**Table of band gaps for crystals that contain gallium**

Calculations with HLE17 in VASP 6.6.1 gave the band gaps shown here. The table contains 14 crystals that contain gallium. Atomic positions and cells were relaxed beforehand with r2SCAN. The mean atomic mass is not a result of the calculations. It follows from the formula.

| crystal | structure | band gap (eV) | mean atomic mass (u) |
|---|---|---|---|
| Sc4GaN5 | R-3m | 0.78 | 32 |
| Li2GaInS4 | I-4 | 3.35 | 41 |
| Na2GaInS4 | I-4 | 3.05 | 45 |
| K2GaInS4 | I-4 | 2.89 | 49 |
| AlGaAg2S4 | I-4 | 2.59 | 55 |
| LiGaSe2 | I-42d | 2.70 | 59 |
| GaAs | wurtzite | 0.55 | 72 |
| GaCuSe2 | I-42d | 0.89 | 73 |
| ZnGaAgSe3 | Cm | 0.81 | 80 |
| Al2GaBiAs2 | I-4m2 | 0.38 | 80 |
| Al3GaInSb5 | R3m | 0.25 | 87 |
| Ga2InSbAs2 | P3m1 | 0.00 | 88 |
| Ga4GeSb2Te | Cm | 0.00 | 90 |
| AlGa2In2Sb5 | R3m | 0.00 | 100 |

In the series Li2GaInS4 3.35 eV, Na2GaInS4 3.05 eV, K2GaInS4 2.89 eV, only one element changes, moving down its group. The band gap decreases every time. Crystals with a higher mean atomic mass mostly have a smaller band gap. This is a tendency, and exceptions occur. LiGaSe2 and Sc4GaN5 form an exception. The mean atomic mass of LiGaSe2 is 59 u, against 32 u for Sc4GaN5. The band gap of LiGaSe2 is 2.70 eV, which is larger than the 0.78 eV of Sc4GaN5. Split the table by whether the crystals contain sulfur. The 4 that do have a mean band gap of 2.97 eV. The others average 0.64 eV.